Crystals of space group C2 that contain nitrogen and their band gaps

The table that follows gathers 6 crystals of space group C2 that contain nitrogen together with their band gaps. The values are not measured but calculated, with PBEsol as implemented in GPAW. I did not relax the structures with the method used for the properties but beforehand, with PBE. Note that only the mean atomic mass is not calculated here: it is determined by the formula.

| crystal | band gap (eV) | mean atomic mass (u) |
|---|---|---|
| ScAlN2 | 0.86 | 24.99 |
| Si3Ge3N8 | 2.73 | 29.59 |
| ScGaN2 | 1.40 | 35.67 |
| Sc3Ga2InN6 | 1.63 | 39.43 |
| ScInN2 | 1.67 | 46.95 |
| ZrHf2CN2 | 0.00 | 81.37 |

I can see no clear relation between band gap and mean atomic mass in this table. Going down the group in the series ScAlN2 0.86 eV, ScGaN2 1.40 eV, ScInN2 1.67 eV, I find that the band gap increases at every step.